**Surface energy, mean nearest-neighbour distance and band gap of films with (100) faces that contain indium: calculated values**

The following table covers 11 films with (100) faces that contain indium. The surface energy, mean nearest-neighbour distance and band gap given there were calculated in Quantum ESPRESSO with PBE.

```
crystal,crystal structure,film,surface energy (J/m²),mean nearest-neighbour distance (Å),band gap (eV)
AlIn2Cu3O6(100),C2/m,21.4 Å,1.589,1.902,0.2
ScInO3(100),C2/m,11.5 Å,0.991,2.092,2.4
InAg3(100),I4/mmm,6.3 Å,0.750,2.937,0.0
LaZn2InAs(100),P4/nmm,9.4 Å,0.598,2.759,0.0
In4NiAg(100),I422,10.2 Å,0.481,2.704,0.0
KIn4(100),I4/mmm,9.9 Å,0.386,3.152,0.0
AlInO3(100),C2/m,19.2 Å,0.385,1.860,2.4
Ba4In2Te2S5(100),P4/mbm,12.7 Å,0.368,2.760,2.1
In5Sb2As3(100),Imm2,4.5 Å,0.319,2.673,1.3
Ga2InBi3(100),I-4m2,7.0 Å,0.302,2.823,0.0
In2Se3(100),Imm2,4.2 Å,0.247,2.538,1.8
```

The surface energy is highest for AlIn2Cu3O6(100) and lowest for In2Se3(100), at 1.589 J/m² and 0.247 J/m². There is no evident connection between the surface energy and the mean nearest-neighbour distance among these crystals. KIn4(100) and AlInO3(100) have nearly the same surface energy (0.386 J/m² and 0.385 J/m²) but clearly different values of mean nearest-neighbour distance (3.152 Å and 1.860 Å).